### Point defects in crystals that contain zirconium: distance to the site's neighbours, density of states near the Fermi level and change in volume per atom

Below are calculated distance to the site's neighbours, density of states near the Fermi level and change in volume per atom for 7 point defects in crystals that contain zirconium. Method: PBEsol, program: unnamed code.

| crystal | crystal structure | defect | mean distance to neighbours (Å) | DOS within 0.4 eV of the Fermi level (states/eV per atom) | change in volume (%) |
|---|---|---|---|---|---|
| ZrHfV4 | F-43m | Mo-doped, cell of 24 atoms | 2.9798 | 1.65 | -1.50 |
| Zr3O | P6_322 | Cl-doped, cell of 24 atoms | 2.4436 | 0.70 | 3.18 |
| ZrN | rock salt | 12.5% Li | 2.2923 | 0.26 | -1.64 |
| ZrHfN2 | P-6m2 | 5.56% C | 2.2627 | 0.25 | 0.43 |
| ZrTiN2 | C2 | Fe-doped, cell of 32 atoms | 2.2088 | 0.38 | 0.21 |
| Zr4HfN4 | I4/m | Ta-doped, cell of 36 atoms | 2.2073 | 0.39 | -0.70 |
| Zr2Al4C5 | R-3m | N-doped, cell of 33 atoms | 2.0507 | 0.12 | -0.86 |

The largest distance to the site's neighbours belongs to Mo-doped ZrHfV4 (2.9798 Å), the smallest to N-doped Zr2Al4C5 (2.0507 Å). On the whole, density of states near the Fermi level goes up with distance to the site's neighbours: where the distance to the site's neighbours is larger, the density of states near the Fermi level tends to be higher too. ZrN with 12.5% Li and Ta-doped Zr4HfN4 go against this. ZrN with 12.5% Li has the larger distance to the site's neighbours of the two (2.2923 Å against 2.2073 Å), yet its density of states near the Fermi level is lower: 0.26 states/eV per atom against 0.39 states/eV per atom.